Calculations with PBEsol in FLEUR MaX-R8.1 gave the band gaps listed here for 8 crystals that contain selenium. Geometries were taken from a prior relaxation with PBE. No calculation is needed for the mean atomic mass, which follows from the formula.

\begin{tabular}{lrrr}
\hline
crystal & structure & mean atomic mass (u) & band gap (eV) \\
\hline
GeBiSbSe4 & I-4m2 & 102.8 & 0.000 \\
AgSe3 & Im-3m & 86.2 & 0.000 \\
LiBiSe2 & R-3m & 93.5 & 0.928 \\
ZrHfSe4 & P2\_1/m & 97.6 & 0.574 \\
Ba3Se2S & P-6m2 & 100.3 & 2.044 \\
GeSe & rock salt & 75.8 & 0.000 \\
Na3TaSe4 & I-43m & 70.7 & 1.596 \\
V2SeS & P-6m2 & 53.2 & 0.000 \\
\hline
\end{tabular}

Here the mean atomic mass shows no consistent relation to the band gap.